We calculated the work function and surface energy of 10 films that contain niobium with r2SCAN, using VASP. The results are summarized in the table.

```
crystal         crystal structure    film  work function (eV)  surface energy (J/m²)
TiTaNb2C4(110)               P4mm   6.6 Å               3.448                   1.56
Ta2NbSi6(001)                C222   6.6 Å               4.202                   2.52
Nb2Ni(100)                 I4/mcm  12.3 Å               3.575                   2.63
TaNb4Mo5(110)              P4/mmm   9.0 Å               4.511                   2.72
Nb2CN(100)                   Imm2   6.0 Å               4.028                   2.84
Nb5W2(100)                 I4/mmm   8.0 Å               3.751                   2.95
Ta2NbW5(100)               I4/mmm   4.5 Å               4.666                   3.15
TiNbCN(010)                  C2/m   4.6 Å               3.748                   3.20
TaNbC2(010)                  C2/m   7.9 Å               3.801                   3.36
TiNbB2(010)                  Amm2   8.2 Å               3.929                   3.70
```

The work function does not follow the surface energy in any clear way across this set. Of the crystals listed, 3 contain titanium. Their mean work function is 3.708 eV, compared with 4.076 eV for the others.